For 6 crystals of space group P3m1 that contain selenium, the band gaps were computed with GLLB-SC, using GPAW. The results are given in the table. We took the structures as relaxed with r2SCAN and did not relax them again. Unlike the other columns, the mean atomic mass follows from the chemical formula and needs no calculation.

| crystal | band gap (eV) | mean atomic mass (u) |
|---|---|---|
| Zn2Cd2SeS3 | 2.26 | 66.3 |
| ZnBeCdSe3 | 2.13 | 70.6 |
| MgCd2Te2Se | 1.87 | 97.2 |
| Zn8TeSe3S4 | 0.81 | 63.5 |
| Cd3TeSe2 | 0.66 | 103.8 |
| Sn2PbTe2Se | 0.50 | 129.8 |

The band gap is largest for Zn2Cd2SeS3 (2.26 eV) and smallest for Sn2PbTe2Se (0.50 eV). Crystals with a higher mean atomic mass mostly have a smaller band gap, though this is a tendency and not a strict rule. ZnBeCdSe3 and Zn8TeSe3S4 go against this trend. ZnBeCdSe3 has the higher mean atomic mass of the two (70.6 u against 63.5 u), yet its band gap (2.13 eV) is larger than that of Zn8TeSe3S4 (0.81 eV). The 3 crystals that contain zinc have a mean band gap of 1.73 eV, compared with 1.01 eV for the others.